A table of crystals that contain potassium and their band gaps

We calculated the band gaps for 9 crystals that contain potassium with WC in GPAW, and the results are listed below. Keep in mind that the structures were first relaxed with r2SCAN, and only then were the values calculated with another method. Unlike the other columns, the mean atomic mass is not calculated from the crystal structure but from the formula alone.

```
crystal	mean atomic mass (u)	band gap (eV)
KAu2BN2 (I4/mmm)	79	0.000
K2Pb3P (R-3m)	122	0.000
K2WBr6 (Fm-3m)	82	0.000
KMgBi (P4/nmm)	91	0.495
K3AuSi4 (Pmmn)	53	0.781
K3AuSi3Ge (Pmn2_1)	59	0.830
KNiPS4 (P4_2/mnm)	37	0.868
KBaTiNbO6 (F-43m)	41	1.601
KNaSb2O6 (R3)	40	2.868
```

There is a tendency here: a higher mean atomic mass usually goes along with a smaller band gap. Here is one case that does not fit: the mean atomic mass is 91 u for KMgBi and 79 u for KAu2BN2, while the band gap is 0.495 eV for KMgBi and 0.000 eV for KAu2BN2, so KMgBi has the larger band gap of the two.

One thing to know about WC: its band gaps are usually too small compared with measurements.